### Point defects in crystals that contain magnesium: gap between filled and empty levels and maximum shift of a host atom

For 10 point defects in crystals that contain magnesium, the gap between filled and empty levels and maximum shift of a host atom below were calculated with LDA in VASP.

| crystal | crystal structure | defect | gap between filled and empty levels (eV) | max. shift of a host atom (Å) |
|---|---|---|---|---|
| Mg2SiGeN4 | Pc | Si-on-Ge antisite, cell of 32 atoms | 3.64 | 0.099 |
| MgTiBi2O6 | R3 | Ti-on-Bi antisite (site 2 of 2), cell of 30 atoms | 0.03 | 0.478 |
| Mg4Se3S | R3m | S vacancy, cell of 31 atoms | 1.38 | 0.359 |
| MgSn2O4 | Imma | Sn-on-Mg antisite, cell of 28 atoms | 0.86 | 0.392 |
| Mg2SiSnN4 | I-4 | Sn vacancy, cell of 31 atoms | 0.09 | 0.252 |
| MgCdTe2 | P3m1 | Mg-on-Cd antisite, cell of 36 atoms | 1.40 | 0.025 |
| Mg2NbAlO6 | R3 | O vacancy (site 2 of 2), cell of 39 atoms | 0.75 | 0.077 |
| Mg2Zn3CdS6 | P3m1 | Zn vacancy (site 3 of 3), cell of 35 atoms | 0.00 | 0.377 |
| MgGaInO4 | R3m | Ga interstitial, cell of 29 atoms | 0.00 | 1.150 |
| MgO | P4_2/mnm | Mg interstitial, cell of 33 atoms | 0.56 | 0.558 |

The maximum shift of a host atom is largest for the Ga interstitial in MgGaInO4 (1.150 Å) and smallest for the Mg-on-Cd antisite in MgCdTe2 (0.025 Å). As a rule, a larger gap between filled and empty levels goes with a smaller maximum shift of a host atom in this table. Compare the Sn-on-Mg antisite in MgSn2O4 and the Sn vacancy in Mg2SiSnN4: the gap between filled and empty levels is 0.86 eV against 0.09 eV, the maximum shift of a host atom 0.392 Å against 0.252 Å, so the Sn-on-Mg antisite in MgSn2O4 combines a larger gap between filled and empty levels with a maximum shift of a host atom that is larger. The 5 crystals that contain oxygen have a mean maximum shift of a host atom of 0.531 Å, the others one of 0.222 Å.